Values of Fermi velocities for 9 crystals of three elements are given below. They were computed with VASP using rSCAN. Crystal structures were relaxed with PBEsol before these calculations. The mean atomic mass is not a calculated result. It follows from the chemical formula.

| crystal | mean Fermi velocity (×10⁵ m/s) | mean atomic mass (u) |
|---|---|---|
| InAu2Pd (P4/mmm) | 7.7 | 153.8 |
| MgZrBi2 (R-3m) | 5.3 | 133.4 |
| VAlRe2 (F-43m) | 4.0 | 112.6 |
| VNiAu (Imm2) | 3.4 | 102.2 |
| HfWN2 (P3m1) | 2.3 | 97.6 |
| WMoN2 (P-3m1) | 7.6 | 77.0 |
| TiNiSb (half-Heusler) | 2.7 | 76.1 |
| VNiAg (Imm2) | 3.3 | 72.5 |
| AlCuO2 (P4mm) | 1.7 | 30.6 |

In most cases, the higher the mean atomic mass, the higher the Fermi velocity. VAlRe2 and WMoN2 do not follow this tendency. The mean atomic mass of VAlRe2 is higher (112.6 u vs. 77.0 u), yet its Fermi velocity is lower than that of WMoN2 (4.0 ×10⁵ m/s vs. 7.6 ×10⁵ m/s).